### Mean nearest-neighbour distance and density of states near the Fermi level across crystals of space group P4/mmm

For 18 crystals of space group P4/mmm, we calculated the mean nearest-neighbour distance and density of states near the Fermi level. The calculations used PW91 and were carried out in GPAW.

| crystal | mean nearest-neighbour distance (Å) | DOS within 0.2 eV of the Fermi level (states/eV per atom) |
|---|---|---|
| YScP2 | 2.75 | 0.107 |
| HfTiC2 | 2.25 | 0.146 |
| LiAs | 2.85 | 0.259 |
| ZrTaC2 | 2.28 | 0.289 |
| InCu6Sn | 2.74 | 0.304 |
| TiNbC2 | 2.20 | 0.326 |
| LiBi | 3.20 | 0.338 |
| ScAgSe2 | 2.76 | 0.344 |
| ScAlIn2O6 | 2.05 | 0.356 |
| Al2PtRh | 2.64 | 0.413 |
| MnGa | 2.65 | 0.472 |
| ZrTaGe2 | 2.67 | 0.537 |
| ZrTaSi2 | 2.62 | 0.540 |
| IrRuSi2 | 2.57 | 0.670 |
| TiGa | 2.81 | 0.730 |
| CsRb | 5.23 | 0.985 |
| AgRu | 2.65 | 1.429 |
| PdRu | 2.71 | 1.556 |

Sorting the crystals by density of states near the Fermi level does not sort them by mean nearest-neighbour distance in any recognisable way. In ZrTaC2 0.289 states/eV per atom, ZrTaSi2 0.540 states/eV per atom, ZrTaGe2 0.537 states/eV per atom, a single element moves down its group. The density of states near the Fermi level follows no steady trend along the way.

The 3 crystals that contain ruthenium have a mean density of states near the Fermi level of 1.218 states/eV per atom. The others average 0.410 states/eV per atom. The density of states near the Fermi level is highest for PdRu (1.556 states/eV per atom) and lowest for YScP2 (0.107 states/eV per atom).